**The distance to the site's neighbours and density of states near the Fermi level of point defects in crystals that contain germanium**

Calculations with PBEsol, performed in the unnamed code, provide the distance to the site's neighbours and density of states near the Fermi level of 6 point defects in crystals that contain germanium, which are shown in the table.

```
crystal  crystal structure                                             defect  mean distance to neighbours (Å)  DOS within 0.4 eV of the Fermi level (states/eV per atom)
TiSiGe                Fdd2                                           12.5% Zr                             2.78                                                       0.35
Ge7Pb                 P3m1                          P-doped, cell of 32 atoms                             2.45                                                       0.21
Si3Ge2C                 Cm                                           12.5% As                             2.39                                                       0.14
Zr5Ge3            P6_3/mcm                                              5% Ta                             3.19                                                       0.57
GeSn                  C2/m  5.56% Si, +4.5% biaxial strain in the (010) plane                             2.91                                                       0.46
NiPtGe                Pmmn                                           8.33% Cu                             2.66                                                       0.45
```

As a rule, though not without exceptions, the crystals whose distance to the site's neighbours is larger are also those whose density of states near the Fermi level is higher. The comparison of TiSiGe with 12.5% Zr with NiPtGe with 8.33% Cu runs against this pattern. Although TiSiGe with 12.5% Zr has a larger distance to the site's neighbours (2.78 Å versus 2.66 Å), its density of states near the Fermi level of 0.35 states/eV per atom is lower than that of NiPtGe with 8.33% Cu (0.45 states/eV per atom). The density of states near the Fermi level ranges from 0.14 states/eV per atom for Si3Ge2C with 12.5% As to 0.57 states/eV per atom for Zr5Ge3 with 5% Ta.